### Computed formation energy, density and mean nearest-neighbour distance for crystals of space group I4_1/amd

We calculated the formation energy, density and mean nearest-neighbour distance of 7 crystals of space group I4_1/amd using PBE+D3(BJ) as implemented in CP2K 2026.2. The table below collects the values.

```
crystal  formation energy (eV/atom)  density (g/cm³)  mean nearest-neighbour distance (Å)
Sn2C                         1.0605              7.5                                2.322
Sn2N                         0.4188              7.4                                2.327
Sn2O                        -0.5064              7.0                                2.442
Sn2P                         0.0190              6.3                                2.788
NaBiS2                      -0.8753              5.3                                2.819
SiO2                        -2.6174              3.8                                1.764
SrCl2                       -2.5412              2.4                                2.884
```

Crystals with a higher formation energy mostly had a higher density as well. Not every pair followed this tendency. Sn2P had the higher formation energy (0.0190 eV/atom against -0.5064 eV/atom for Sn2O), yet its density was lower: 6.3 g/cm³ against 7.0 g/cm³. The density ranged from 2.4 g/cm³ for SrCl2 to 7.5 g/cm³ for Sn2C.